**Calculated mean nearest-neighbour distance, band gap, electron affinity and ionisation energy of films that contain selenium**

The table lists the calculated mean nearest-neighbour distance, band gap, electron affinity and ionisation energy of 11 films that contain selenium. All values were obtained with r2SCAN in VASP 6.6.1.

| crystal | crystal structure | film | mean nearest-neighbour distance (Å) | band gap (eV) | electron affinity (eV) | ionisation energy (eV) |
|---|---|---|---|---|---|---|
| GaAgSe2(110) | I-42d | 4.2 Å | 2.3937 | 2.673 | 3.620 | 6.293 |
| LiInSe2(010) | Pna2_1 | 12.6 Å | 2.5333 | 2.308 | 4.002 | 6.310 |
| GeSnSeS(11-20) | R3m | 4.0 Å | 2.5400 | 1.355 | 3.674 | 5.029 |
| GeSnSe2(110) | Cmc2_1 | 12.5 Å | 2.6094 | 1.288 | 3.598 | 4.886 |
| Tl3AsSe2S(010) | Cm | 14.4 Å | 2.6300 | 1.341 | 3.444 | 4.785 |
| CdPbSeS(10-10) | P6_3mc | 10.7 Å | 2.6567 | 1.838 | 3.696 | 5.534 |
| SnSe(001) | rock salt | 6.0 Å | 2.6856 | 1.206 | 3.202 | 4.408 |
| NaInSe2(11-20) | R-3m | 7.9 Å | 2.6913 | 2.313 | 3.355 | 5.668 |
| SrMgSe2(110) | P4/mmm | 14.8 Å | 2.8306 | 1.575 | 3.060 | 4.635 |
| Cs2SeBr6(111) | Fm-3m | 12.3 Å | 2.8582 | 2.280 | 4.193 | 6.473 |
| Pb4TeSeS2(100) | C2/m | 21.1 Å | 2.8830 | 0.924 | 4.312 | 5.237 |

Crystals with a higher ionisation energy tend to have a larger electron affinity. The tendency does not hold for GaAgSe2(110) compared with Pb4TeSeS2(100). Although the ionisation energy of GaAgSe2(110) is higher, at 6.293 eV against 5.237 eV, its electron affinity of 3.620 eV is smaller than the 4.312 eV of Pb4TeSeS2(100). In the table, the electron affinity of Pb4TeSeS2(100) (4.312 eV) is the largest, and that of SrMgSe2(110) (3.060 eV) the smallest.